Calculated density of states near the Fermi level and maximum shift of a host atom for carbon interstitials

We look at 14 carbon interstitials in this table. The density of states near the Fermi level and maximum shift of a host atom were calculated with PBEsol, using the unnamed code.

| crystal | crystal structure | defect | DOS within 0.4 eV of the Fermi level (states/eV per atom) | max. shift of a host atom (Å) |
|---|---|---|---|---|
| CsO2 | I4/mmm | C interstitial, −2% biaxial strain in the (001) plane, cell of 25 atoms | 0.80 | 2.0 |
| Si2GeSnC2 | I-4m2 | C interstitial, cell of 55 atoms | 0.15 | 1.1 |
| ZrCr2N3 | I4/mmm | C interstitial, cell of 25 atoms | 0.43 | 0.7 |
| Ti6CN5 | C2/m | C interstitial, cell of 25 atoms | 0.38 | 0.6 |
| BaSi2 | CdI2 type | C interstitial, cell of 28 atoms | 0.39 | 0.4 |
| Ti4C3N | Pm-3m | C interstitial, cell of 33 atoms | 0.26 | 0.4 |
| TiTaCN | R3m | C interstitial, cell of 29 atoms | 0.34 | 0.4 |
| Y2BiO2 | I4/mmm | C interstitial, −0.75% biaxial strain in the (001) plane, cell of 26 atoms | 0.24 | 0.3 |
| ZrHf2NbN4 | Cmmm | C interstitial, cell of 33 atoms | 0.32 | 0.3 |
| BaAl2 | cubic Laves | C interstitial, cell of 25 atoms | 0.44 | 0.3 |
| TiPdGe | P-62m | C interstitial, cell of 28 atoms | 0.58 | 0.2 |
| Ti6Ga2C | P4/mmm | C interstitial, cell of 37 atoms | 0.88 | 0.2 |
| HfZn2Ge | P4/mmm | C interstitial, cell of 33 atoms | 0.32 | 0.1 |
| Ta5Si3 | P6_3/mcm | C interstitial, cell of 33 atoms | 0.46 | 0.1 |

The density of states near the Fermi level spans a range from 0.15 states/eV per atom for the C interstitial in Si2GeSnC2 to 0.88 states/eV per atom for the C interstitial in Ti6Ga2C. In this table, the density of states near the Fermi level and the maximum shift of a host atom show no clear relation.